## Point defects in crystals that contain oxygen: calculated maximum shift of a host atom, outward shift of the neighbours and defect formation energy

The table below summarises the maximum shift of a host atom, outward shift of the neighbours and defect formation energy of 10 point defects in crystals that contain oxygen. All values were obtained from MACE-MPA-0 calculations performed in MACE 0.3.16.

```
crystal	crystal structure	defect	max. shift of a host atom (Å)	mean outward shift of neighbours (Å)	defect formation energy (eV)
La2O3	P-3m1	La vacancy, +1% biaxial strain in the (0001) plane, cell of 29 atoms	1.030	0.431	1.821
CdCu2SnO4	P312	O vacancy (3-fold site), cell of 23 atoms	0.624	-0.051	3.748
HfTiO4	P2_12_12	Ti vacancy, cell of 23 atoms	0.435	0.235	14.796
MgSO4	Cmcm	O vacancy (3-fold site), cell of 35 atoms	0.281	-0.111	3.591
ZnBe3O4	I-42m	Zn-on-Be antisite (site 2 of 2), +0.5% biaxial strain in the (001) plane, cell of 32 atoms	0.230	0.226	3.133
MgZn3O4	Pmm2	Zn vacancy (site 2 of 2), cell of 31 atoms	0.188	0.176	4.440
LiInO	P4/mmm	O vacancy, −1.5% biaxial strain in the (001) plane, cell of 23 atoms	0.178	0.122	2.164
Ba2MgReO6	Fm-3m	O vacancy, cell of 29 atoms	0.170	0.120	4.971
Ba2ZrTiO6	P4mm	O vacancy (next to 2 Zr), cell of 29 atoms	0.089	0.049	5.962
AlGaIn2O6	R3	Ga-on-Al antisite, cell of 40 atoms	0.068	0.057	2.849
```

For the crystals listed, knowledge of the outward shift of the neighbours gives little indication of the defect formation energy. Of the crystals considered, the Ti vacancy in HfTiO4 has the highest defect formation energy, at 14.796 eV, whereas the La vacancy in La2O3 has the lowest, at 1.821 eV.